Electron affinity and surface energy across films that contain barium

For 9 films that contain barium we calculated the electron affinity and surface energy with r2SCAN in the unnamed plane-wave code, and the table collects those values.

```
crystal         crystal structure    film  electron affinity (eV)  surface energy (J/m²)
BaSb2O6(11-20)              P-31m  10.8 Å                    4.36                   1.16
Ba2FeBiO6(110)              Fm-3m   8.7 Å                    4.10                   0.75
BaSrSi4(110)               C222_1  20.0 Å                    3.28                   0.89
Ba2YNbO6(110)               Fm-3m   8.9 Å                    2.76                   1.43
Ba3IrO6(010)                 C2/m   6.0 Å                    2.71                   0.65
BaZnF4(010)                Cmc2_1  14.6 Å                    2.13                   0.35
BaSe(110)               rock salt  13.9 Å                    1.96                   0.67
Ba2MgAs2(100)              Cmc2_1   4.5 Å                    1.19                   0.60
BaH2(010)                    Pnma   8.2 Å                    0.78                   0.52
```

Among these crystals, Ba2YNbO6(110) has the highest surface energy, 1.43 J/m², while BaZnF4(010) has the lowest, 0.35 J/m². There's a tendency here. Where the electron affinity is larger, the surface energy is usually higher as well. Not every crystal fits, though. Ba2FeBiO6(110) has an electron affinity of 4.10 eV against 2.76 eV for Ba2YNbO6(110), but its surface energy, at 0.75 J/m², is lower than the 1.43 J/m² of Ba2YNbO6(110). Compare Ba2YNbO6(110) and Ba3IrO6(010). Their electron affinity is nearly the same, 2.76 eV and 2.71 eV, but their surface energy differs clearly, 1.43 J/m² against 0.65 J/m². For the surface energy, the 4 crystals that contain oxygen give a mean of 1.00 J/m², and all the others a mean of 0.61 J/m².